## Computed volume per atom and density of selected crystals that contain selenium

Below are the volume per atom and density of 11 crystals that contain selenium. All values were calculated with rev-vdW-DF2 in VASP.

| crystal | structure | volume per atom (Å³) | density (g/cm³) |
|---|---|---|---|
| Ge5Se6S4 | P-3m1 | 21.66 | 4.93 |
| Zr3Hf2Se3S7 | P3m1 | 23.04 | 5.25 |
| CaZnSn2Se4 | P4mm | 25.94 | 5.27 |
| SnSe2 | P6_3mc | 26.25 | 5.83 |
| ScGeSbTe3Se | Pm | 28.46 | 5.84 |
| ZrMoSe4 | P2/m | 21.99 | 6.33 |
| MoSe2 | P2_1/m | 20.95 | 6.71 |
| SnPbSeS | Amm2 | 26.52 | 6.84 |
| PtSnSe3S | P3m1 | 22.67 | 7.12 |
| HfPtSe4 | P2/m | 23.16 | 8.24 |
| TaPtSe4 | P-3m1 | 22.19 | 8.63 |

In this table, the volume per atom and the density show no clear relation. To obtain the density in g/cm³, the mean atomic mass in u is divided by the volume per atom in Å³, and the result is multiplied by 1.6605. For the 3 crystals that contain platinum, the mean density comes to 8.00 g/cm³. The remaining crystals have a mean of 5.88 g/cm³.